Minimum direct gap and ionisation energy of sheets that contain selenium, calculated values

I computed the minimum direct gap and ionisation energy for 6 sheets that contain selenium with HSE06, using VASP, and collect the results in the following table. The geometries come from a prior relaxation with rev-vdW-DF2.

| crystal | form | minimum direct gap (eV) | ionisation energy (eV) |
|---|---|---|---|
| CdPSe3 | 2 layers | 2.466 | 6.29 |
| Ti2Tl2AsPSe10 | 2 layers | 1.681 | 6.10 |
| SnSe | single layer | 1.487 | 4.65 |
| Sc2Ge2Se5 | single layer | 1.391 | 6.09 |
| PbBi2Se4 | 2 layers | 0.936 | 5.93 |
| Ge2BiSbSe5 | turned 180°, Se over Sb | 0.691 | 5.34 |

I find the largest minimum direct gap for CdPSe3 (2.466 eV) and the smallest for Ge2BiSbSe5 (0.691 eV). In most cases, the crystal with the larger minimum direct gap also has the higher ionisation energy. The tendency does not hold for SnSe and PbBi2Se4: although the minimum direct gap of SnSe (1.487 eV) is larger than that of PbBi2Se4 (0.936 eV), the ionisation energy of SnSe (4.65 eV) is lower than that of PbBi2Se4 (5.93 eV).